# Calculated effective electron mass and formation energy for crystals of space group Pmn2_1

Here are effective electron mass and formation energy for 12 crystals of space group Pmn2_1. All values come from PBEsol calculations run in VASP 6.6.1.

| crystal | electron mass (mₑ) | formation energy (eV/atom) |
|---|---|---|
| LaYSc2O6 | 1.753 | −3.648 |
| ZrTiO4 | 0.928 | −3.223 |
| La2SeSO | 0.641 | −2.671 |
| Li3SbO4 | 0.519 | −1.873 |
| AgSbF4 | 0.610 | −1.819 |
| Ba2CdHgO4 | 0.300 | −1.705 |
| Ba2CdHgS4 | 0.268 | −1.269 |
| Ba2CdHgSe4 | 0.191 | −1.206 |
| Ba2CdHgTe4 | 0.182 | −0.979 |
| AlInSe2 | 0.212 | −0.540 |
| Al2AsP | 0.321 | −0.500 |
| AlGa2SbAs2 | 0.040 | −0.257 |

LaYSc2O6 comes out with the largest effective electron mass, 1.753 mₑ. The smallest effective electron mass belongs to AlGa2SbAs2, at 0.040 mₑ. Roughly speaking, effective electron mass runs against formation energy: a higher formation energy mostly goes with a smaller effective electron mass. Compare Al2AsP with Ba2CdHgSe4: formation energy is −0.500 eV/atom and −1.206 eV/atom, effective electron mass is 0.321 mₑ and 0.191 mₑ. So Al2AsP has the higher formation energy but the larger effective electron mass. The effective electron mass drops steadily down the group: Ba2CdHgO4 0.300 mₑ, Ba2CdHgS4 0.268 mₑ, Ba2CdHgSe4 0.191 mₑ, Ba2CdHgTe4 0.182 mₑ.